# Density of states near the Fermi level, mean nearest-neighbour distance and density of crystals that contain lead from calculation

Listed below are 11 crystals that contain lead, each with its density of states near the Fermi level, mean nearest-neighbour distance and density as calculated with PBEsol in VASP.

| crystal | structure | DOS within 0.2 eV of the Fermi level (states/eV per atom) | mean nearest-neighbour distance (Å) | density (g/cm³) |
|---|---|---|---|---|
| TaPbO3 | cubic perovskite | 0.43 | 2.1882 | 11.0 |
| SiPb3 | P-4m2 | 0.27 | 2.7833 | 7.7 |
| Be3PbSe2S2 | R3m | 0.17 | 2.2431 | 5.0 |
| TaSnPb2O6 | P4/mmm | 0.29 | 2.1792 | 9.9 |
| TiTaPb2O6 | Fm-3m | 0.29 | 2.1543 | 9.7 |
| SiPb3 | R3m | 0.25 | 2.7668 | 7.6 |
| SiPbAs2 | I-42d | 0.05 | 2.5196 | 6.6 |
| SiGe2Pb | P-4m2 | 0.10 | 2.5075 | 6.1 |
| CaNb2PbO6 | P4mm | 0.31 | 2.1256 | 6.8 |
| GeSn2Pb7 | Imm2 | 0.23 | 2.8855 | 7.7 |
| Cd2PbS3 | Cmmm | 0.12 | 2.6172 | 6.0 |

Between Be3PbSe2S2 and TaPbO3 lies the full spread in density, from 5.0 g/cm³ to 11.0 g/cm³. Crystals with a higher density of states near the Fermi level mostly have a higher density as well.

One exception is Be3PbSe2S2: its density of states near the Fermi level is higher than that of SiPbAs2 (0.17 states/eV per atom against 0.05 states/eV per atom), yet its density, 5.0 g/cm³, is lower than that of SiPbAs2, 6.6 g/cm³. CaNb2PbO6 and SiPb3 (P-4m2) likewise run against the tendency, since CaNb2PbO6 combines a higher density of states near the Fermi level (0.31 states/eV per atom versus 0.27 states/eV per atom for SiPb3 (P-4m2)) with a density of 6.8 g/cm³, which is lower than the 7.7 g/cm³ found for SiPb3 (P-4m2). For the 3 crystals that contain tantalum, the density averages 10.2 g/cm³, whereas the other crystals average 6.7 g/cm³.

Whether every one of these crystals can be made is not something these calculations reveal, and some exist only on paper.